The table lists the band gaps of 12 crystals of space group P3m1 that contain selenium, calculated with PBEsol in FLEUR MaX-R8.1. Unlike the other values, the mean atomic mass was not calculated but taken from the formula.

| crystal | mean atomic mass (u) | band gap (eV) |
|---|---|---|
| InCuSe2 | 84.08 | 0.0 |
| CdSn2Te2Se | 114.00 | 0.0 |
| Zn2HgTe2Se | 110.92 | 0.0 |
| Cd2HgTe2Se | 126.60 | 0.0 |
| Cd2TeSe | 107.85 | 0.2 |
| MgHgSe2 | 95.71 | 0.2 |
| HgPbSe2 | 141.43 | 0.3 |
| LiSbSe2 | 71.66 | 0.4 |
| Zn4TeSe3 | 78.25 | 0.5 |
| MgCdTeSe | 85.82 | 0.8 |
| MgZn3Se4 | 67.04 | 1.4 |
| ZnBeSe2 | 58.08 | 2.2 |

Crystals with a higher mean atomic mass tend to have a smaller band gap, though not without exceptions. The tendency does not hold for HgPbSe2 compared with InCuSe2. With mean atomic mass values of 141.43 u and 84.08 u, their band gaps are 0.3 eV and 0.0 eV, so the band gap of HgPbSe2 is larger. Among the 4 crystals that contain zinc, the band gap averages 1.0 eV, against 0.2 eV among the others.